We consider 6 crystals that contain niobium. Their volume per atom, density and maximum atomic spin moment, given in the table, are results of PBE calculations carried out in GPAW. It should be kept in mind that the mean atomic mass follows from the formula alone and is not a computed result.

| crystal | structure | volume per atom (Å³) | mean atomic mass (u) | density (g/cm³) | max. spin moment of an atom (μB) |
|---|---|---|---|---|---|
| TiNbAl4 | F222 | 16.8 | 41 | 4.1 | 0.266 |
| Ta2NbV2CrC4 | Pm | 11.5 | 66 | 9.5 | 0.311 |
| NbVO4 | Imm2 | 18.1 | 35 | 3.2 | 1.588 |
| NbV2WO8 | Pmmm | 11.1 | 42 | 6.3 | 1.702 |
| ScNbFe4 | P-6m2 | 13.7 | 60 | 7.3 | 1.818 |
| SrNbCrPbO6 | F-43m | 12.6 | 54 | 7.1 | 2.553 |

Ordering the table by density gives precisely the same sequence of crystals as ordering it by mean atomic mass. Among these crystals, Ta2NbV2CrC4 has the highest density and NbVO4 the lowest.